Crystals of space group R3m: elastic constant C11, Young's modulus and Poisson's ratio

Here we compare 14 crystals of space group R3m by their elastic constant C11, Young's modulus and Poisson's ratio. All values come from calculations with MACE-MPA-0 in MACE.

| crystal | C11 (GPa) | Young's modulus (GPa) | Poisson's ratio |
|---|---|---|---|
| ZnAlPSe | 125 | 85 | 0.31 |
| MgPbTeSe | 69 | 55 | 0.28 |
| CdZnS2 | 90 | 57 | 0.33 |
| Co2NiRu | 416 | 302 | 0.28 |
| AlAgTe2 | 45 | 24 | 0.39 |
| Ta2Co9Mo | 396 | 282 | 0.30 |
| ZnAlSeN | 146 | 104 | 0.33 |
| Si7GeC8 | 435 | 368 | 0.21 |
| ZrTi2NbN4 | 432 | 329 | 0.30 |
| In5As4N | 88 | 53 | 0.35 |
| Li4ZnGaAg2 | 86 | 54 | 0.29 |
| Ge2Sn5Pb3 | 45 | 25 | 0.38 |
| Zr2AuRhSn2 | 185 | 128 | 0.32 |
| Sc2GaIn2N5 | 324 | 239 | 0.27 |

The lowest Poisson's ratio belongs to Si7GeC8 (0.21), the highest Poisson's ratio to AlAgTe2 (0.39). Crystals with a higher Young's modulus mostly have a lower Poisson's ratio. The tendency does not hold for ZnAlSeN and Li4ZnGaAg2. Although ZnAlSeN has a higher Young's modulus (104 GPa against 54 GPa), its Poisson's ratio is higher than that of Li4ZnGaAg2 (0.33 against 0.29). The 3 crystals that contain aluminium have a mean Poisson's ratio of 0.34, the others a mean of 0.30.

Calculations of this kind do not show whether all of these crystals can be made, and some of them exist only on paper.